# A look at band gap, elastic constant C13 and elastic constant C11 in crystals of three elements

Calculations with optB88-vdW, run in CP2K 2026.2, supplied the band gap, elastic constant C13 and elastic constant C11 of the 16 crystals of three elements collected in the table below. The mean atomic mass does not come from the calculations at all but simply from the composition in the formula.

```
crystal   structure  band gap (eV)  C13 (GPa)  C11 (GPa)  mean atomic mass (u)
ReTeS           R3m            0.0       33.7         84                115.29
GaAlP2        P-4m2            1.6       56.9        156                 39.66
SrIBr          P3m1            3.9        9.4         31                 98.14
K2PtH4       I4/mmm            2.6       12.7         28                 39.62
GeIBr          P3m1            2.2       10.8         43                 93.14
Bi2Te2Se       R-3m            0.2       19.3         71                150.43
HfVN2         P-6m2            0.0      143.4        482                 64.36
Hf3Te5Se         R3            0.0       10.4         88                139.16
KCuF2        P4/mmm            0.0       31.3         66                 35.16
InBSb2          R3m            0.0       32.4         68                 92.29
SrSiN2       P4/nmm            0.0       59.5        199                 35.93
ZrTiS4        P-3m1            0.3       11.8        141                 44.56
Ge3I4Br2      P-3m1            1.0       10.1         39                 98.37
Pt2BrN        P-4m2            0.0       98.8        169                121.02
GaAlSb2       P-4m2            0.3       32.5         90                 85.06
HfTiC2       P4/mmm            0.0      104.9        475                 62.59
```

Of all the crystals listed, HfVN2 has the highest elastic constant C11, namely 482 GPa, and K2PtH4 the lowest, namely 28 GPa. There is a general trend linking the two properties. Crystals whose elastic constant C13 is higher mostly have an elastic constant C11 that is higher too.

KCuF2 and Hf3Te5Se go against the tendency: KCuF2 has the higher elastic constant C13 of the two (31.3 GPa against 10.4 GPa), while its elastic constant C11 is lower (66 GPa against 88 GPa). A mean elastic constant C11 of 348 GPa for the 3 crystals that contain hafnium stands against 91 GPa for all the others.